For 8 crystals that contain tellurium, formation energy, mean nearest-neighbour distance and density were calculated with PBE in VASP, and the table gives the results.

| crystal | structure | formation energy (eV/atom) | mean nearest-neighbour distance (Å) | density (g/cm³) |
|---|---|---|---|---|
| NbCu3Te2S2 | Cmm2 | -0.275 | 2.375 | 5.5 |
| MnHgTe2 | R3m | -0.123 | 2.771 | 6.2 |
| HgPbTeS | R3m | -0.150 | 2.810 | 6.6 |
| AgTeSe2 | I4/mmm | -0.004 | 2.830 | 6.8 |
| Mg3Cd5Te8 | Pm | -0.613 | 2.836 | 4.8 |
| NaBiTe2 | P3m1 | -0.409 | 2.974 | 4.8 |
| Sn5Te4Se | C2/m | -0.312 | 3.126 | 6.2 |
| SrHgTe2 | R-3m | -0.737 | 3.192 | 6.6 |

Of all entries, AgTeSe2 has the highest formation energy (-0.004 eV/atom) and SrHgTe2 the lowest (-0.737 eV/atom). Broadly, mean nearest-neighbour distance falls as formation energy rises. The tendency fails for AgTeSe2 and NbCu3Te2S2: formation energy -0.004 eV/atom against -0.275 eV/atom, mean nearest-neighbour distance 2.830 Å against 2.375 Å. The crystal with the higher formation energy, AgTeSe2, has the larger mean nearest-neighbour distance. Sn5Te4Se and Mg3Cd5Te8 are also an exception: Sn5Te4Se has the higher formation energy (-0.312 eV/atom against -0.613 eV/atom), yet its mean nearest-neighbour distance is larger (3.126 Å against 2.836 Å).